Table of density and mean nearest-neighbour distance for crystals that contain silicon

The table below gives the density and mean nearest-neighbour distance of 18 crystals that contain silicon, as calculated with MACE-MPA-0 in MACE. It should be understood that the mean atomic mass follows from the formula and is not a calculated result.

```
crystal                density (g/cm³)  mean nearest-neighbour distance (Å)  mean atomic mass (u)
Si9C (I-4m2)                      2.42                               2.2510                  26.5
SiCO4 (P321)                      2.46                               1.4841                  17.3
Si7Ge (R3)                        2.98                               2.3537                  33.7
Mg2SiGeAs4 (I-4)                  3.76                               2.4578                  56.1
VSiC2 (P6_3mc)                    3.86                               1.9134                  25.8
Y3Si6N11 (P4bm)                   4.05                               1.8228                  29.5
Ba2CrSi2O8 (P4bm)                 4.34                               1.8015                  39.3
Ga2SiSe (I-42d)                   4.34                               2.4376                  61.6
Si3Ge2Sn5 (R3m)                   4.88                               2.5480                  82.3
Li4Hf2SiGeO10 (P-4m2)             5.24                               1.8510                  35.9
ScAgSi (P-62m)                    5.58                               2.6880                  60.3
NiPdSi2 (Pmn2_1)                  6.81                               2.3565                  55.3
FeNi2Si (Heusler)                 7.30                               2.4589                  50.3
Ni8SiGe3 (P-6m2)                  8.49                               2.3718                  59.6
Ta2VWSi6Ge2 (I4mm)                8.79                               2.6184                  75.9
Ni5Ru3Si2Ge2 (P3m1)               9.04                               2.4208                  66.5
Ta5SiC6 (P31m)                   11.05                               2.0326                  83.7
Nb3Ir4WSi4 (Pm)                  12.63                               2.4769                 112.0
```

Of the crystals in the table, Nb3Ir4WSi4 has the highest density, at 12.63 g/cm³, and Si9C the lowest, at 2.42 g/cm³. Taken as a whole, the table shows a higher density for crystals whose mean atomic mass is higher. An exception is found in Ga2SiSe and FeNi2Si. The mean atomic mass of Ga2SiSe is higher (61.6 u against 50.3 u), but its density, at 4.34 g/cm³, is lower than that of FeNi2Si, at 7.30 g/cm³. The lower density of Ga2SiSe compared with FeNi2Si follows from its volume per atom. At 23.588 Å³ against 11.445 Å³, this outweighs the heavier atoms of Ga2SiSe.